### Table of density and volume per atom for crystals of space group P-43m that contain carbon

For 9 crystals of space group P-43m that contain carbon, the table gives density and volume per atom as calculated with SevenNet-0 in SevenNet 0.13.0. Mean atomic masses are taken from the formulas, not from the calculations.

\begin{tabular}{lrrr}
\hline
crystal & mean atomic mass (u) & density (g/cm³) & volume per atom (Å³) \\
\hline
GeC7 & 19.6 & 4.816 & 6.75 \\
Ge3C5 & 34.7 & 5.636 & 10.24 \\
SiGe3C4 & 36.8 & 5.190 & 11.76 \\
Si4GeC3 & 27.6 & 3.614 & 12.69 \\
ZrSn3C4 & 61.9 & 6.241 & 16.48 \\
Si4Ge3C & 42.8 & 3.857 & 18.42 \\
GeSn4C3 & 72.9 & 6.446 & 18.79 \\
GePb4C3 & 117.2 & 8.629 & 22.55 \\
Ge3Sn4C & 88.1 & 5.659 & 25.85 \\
\hline
\end{tabular}

A higher mean atomic mass tends to go with a larger volume per atom. Ge3C5 and Si4GeC3 run against this: Ge3C5 has the higher mean atomic mass (34.7 u against 27.6 u), yet its volume per atom is smaller (10.24 Å³ against 12.69 Å³).